Computed mean nearest-neighbour distance and electron affinity of films with (110) faces

For 14 films with (110) faces, I calculated the mean nearest-neighbour distance and electron affinity with r2SCAN in VASP 6.6.1, and the results are in the table below.

| crystal | crystal structure | film | mean nearest-neighbour distance (Å) | electron affinity (eV) |
|---|---|---|---|---|
| BN(110) | zinc blende | 15.3 Å | 1.54 | 3.791 |
| Mg2As2O7(110) | C2/m | 15.3 Å | 1.75 | 3.848 |
| TiO2(110) | P4_2/mnm | 16.2 Å | 1.90 | 5.630 |
| BP(110) | zinc blende | 19.2 Å | 1.94 | 5.053 |
| ZnO(110) | rock salt | 6.0 Å | 2.01 | 4.870 |
| NaSbO2(110) | C2/c | 9.2 Å | 2.05 | 1.987 |
| BeSe(110) | zinc blende | 5.4 Å | 2.18 | 4.023 |
| CuCl(110) | zinc blende | 3.8 Å | 2.22 | 3.023 |
| TiCoSb(110) | half-Heusler | 6.2 Å | 2.44 | 4.181 |
| ScNiSb(110) | half-Heusler | 12.8 Å | 2.56 | 3.689 |
| Na3Sb(110) | Fm-3m | 5.3 Å | 3.06 | 2.462 |
| PbTe(110) | rock salt | 9.1 Å | 3.06 | 3.725 |
| CsNa2Bi(110) | Heusler | 11.5 Å | 3.34 | 1.926 |
| RbBr(110) | CsCl type | 17.3 Å | 3.55 | 1.053 |

Crystals with a larger electron affinity mostly have a smaller mean nearest-neighbour distance, though not in every case. ZnO(110) doesn't follow this. Its electron affinity is larger than that of BN(110) (4.870 eV against 3.791 eV), yet its mean nearest-neighbour distance, 2.01 Å, is larger than the 1.54 Å of BN(110).